Crystals that contain silicon, calculated Debye temperature and shear modulus

Calculated values (PET-MAD-S 1.6, UPET) of the Debye temperature and shear modulus for 9 crystals that contain silicon follow.

```
crystal     structure  elastic Debye temperature (K)  shear modulus (GPa)
Cu2SiTe3         Imm2                          230.9                   24
CdSiAs2          P3m1                          247.6                   23
ZrPd3Si3Ge         Pm                          305.7                   39
ScIrSi3          I4mm                          310.7                   36
SiGe5           P-3m1                          336.5                   40
VWSi2            Pmmm                          438.1                   88
ZrTiSiGe           Pm                          473.2                   81
MoSiGe           Fdd2                          550.9                  126
NiSi2        fluorite                          589.8                   86
```

Where the shear modulus is higher, the Debye temperature is mostly higher too. The tendency fails for Cu2SiTe3 and CdSiAs2. Although Cu2SiTe3 has the higher shear modulus (24 GPa against 23 GPa), its Debye temperature is lower (230.9 K against 247.6 K). The highest shear modulus in the table belongs to MoSiGe (126 GPa), the lowest to CdSiAs2 (23 GPa).